Effective electron mass, density, mean nearest-neighbour distance and effective hole mass of crystals of space group I4/mmm that contain bromine: calculated values

We calculated the effective electron mass, density, mean nearest-neighbour distance and effective hole mass of 10 crystals of space group I4/mmm that contain bromine using r2SCAN as implemented in the unnamed plane-wave code. The table below collects the values.

```
crystal	electron mass (mₑ)	density (g/cm³)	mean nearest-neighbour distance (Å)	hole mass (mₑ)
K4IBr2Cl	0.353	3.04	3.49	0.911
Li5BrCl4	0.448	2.43	2.53	1.029
Na4LiBr5	0.340	3.27	2.87	1.281
Ag5BrCl4	0.270	5.76	2.74	0.557
Cu5BrCl4	0.265	5.26	2.47	0.859
Cs2Pb2I5Br	0.184	4.69	3.36	0.158
K3Na2Br5	0.378	2.87	3.12	1.470
Rb3Na2Br5	0.386	3.21	3.19	1.724
YBiSbBrO4	0.263	6.96	2.33	1.118
Cs2Pb2IBr5	0.207	4.62	3.24	0.173
```

The effective electron mass and the density tended to move in opposite directions in this table. One exception was Ag5BrCl4 compared with Cs2Pb2IBr5. Its effective electron mass was larger, at 0.270 mₑ versus 0.207 mₑ, but its density, at 5.76 g/cm³, was higher than the 4.62 g/cm³ of Cs2Pb2IBr5. The largest effective electron mass belonged to Li5BrCl4 (0.448 mₑ), the smallest to Cs2Pb2I5Br (0.184 mₑ).

Whether every one of these crystals could be made was not something the calculations could answer. Some were known only on paper.